Table of gap between filled and empty levels and maximum shift of a host atom for point defects in crystals that contain gallium

Each row holds one of 10 point defects in crystals that contain gallium. The columns give the gap between filled and empty levels and maximum shift of a host atom, calculated with rVV10 in the unnamed plane-wave code.

```
crystal	crystal structure	defect	gap between filled and empty levels (eV)	max. shift of a host atom (Å)
Ga3TlGe4Te4	Cm	Ga vacancy (site 3 of 3), cell of 23 atoms	0.00	1.3
Ga4TeSe3	P3m1	Ga vacancy (site 4 of 4), cell of 31 atoms	0.00	1.3
GaIn3Se3S	P3m1	Ga vacancy, cell of 31 atoms	0.00	1.2
Li3AlGa2Se3S3	Cm	Al interstitial, cell of 37 atoms	0.00	0.5
GaIn3Se4	Cm	Se vacancy (site 1 of 4), +1% biaxial strain in the (10-10) plane, cell of 31 atoms	0.09	0.7
AlGa7Se5S3	P3m1	S vacancy (site 2 of 3), cell of 47 atoms	0.30	0.2
GaInSeS	P-6m2	In-on-Ga antisite, cell of 32 atoms	0.31	0.2
Ga8Se5S3	P3m1	Se-on-S antisite (site 1 of 3), cell of 48 atoms	0.50	0.1
AlGa2Te3	C2/m	Te vacancy (next to 3 Ga), cell of 35 atoms	0.64	0.8
Al3Ga5Se4S4	P3m1	Al-on-Ga antisite (site 2 of 5), cell of 48 atoms	0.75	0.1
```

A larger gap between filled and empty levels tends to go with a smaller maximum shift of a host atom. The rule does not hold for every pair. The Te vacancy in AlGa2Te3 and the S vacancy in AlGa7Se5S3 go against this tendency. The Te vacancy in AlGa2Te3 has the larger gap between filled and empty levels of the two (0.64 eV against 0.30 eV). Yet its maximum shift of a host atom is larger (0.8 Å against 0.2 Å). The 3 crystals that contain tellurium have a mean maximum shift of a host atom of 1.1 Å. The other crystals have a mean of 0.4 Å.